# Results for crystals that contain oxygen: minimum direct gap and volume per atom

Each of the 8 crystals that contain oxygen in the table has its minimum direct gap and volume per atom listed, as calculated with PBE+U in Quantum ESPRESSO.

\begin{tabular}{lrr}
\hline
crystal & minimum direct gap (eV) & volume per atom (Å³) \\
\hline
SnSiO4 (Cmmm) & 1.84 & 10.2 \\
HfTiO4 (Cmmm) & 2.43 & 11.8 \\
MgZnO2 (P3m1) & 2.03 & 12.3 \\
SrTiO3 (P4mm) & 2.62 & 12.4 \\
CaTi2PbO6 (I4mm) & 2.70 & 13.4 \\
Ti2GePbO6 (I4mm) & 2.84 & 14.0 \\
BaCaTiO4 (I4mm) & 2.54 & 14.4 \\
ZrSiO4 (F-43m) & 4.89 & 23.7 \\
\hline
\end{tabular}

ZrSiO4 tops the table in minimum direct gap with 4.89 eV, while SnSiO4 comes last with 1.84 eV. In most pairs, the crystal with the larger volume per atom also has the larger minimum direct gap. Compare BaCaTiO4 with CaTi2PbO6. With 14.4 Å³, BaCaTiO4 has a larger volume per atom than CaTi2PbO6 (13.4 Å³), and still its minimum direct gap of 2.54 eV is smaller than that of CaTi2PbO6, which is 2.70 eV.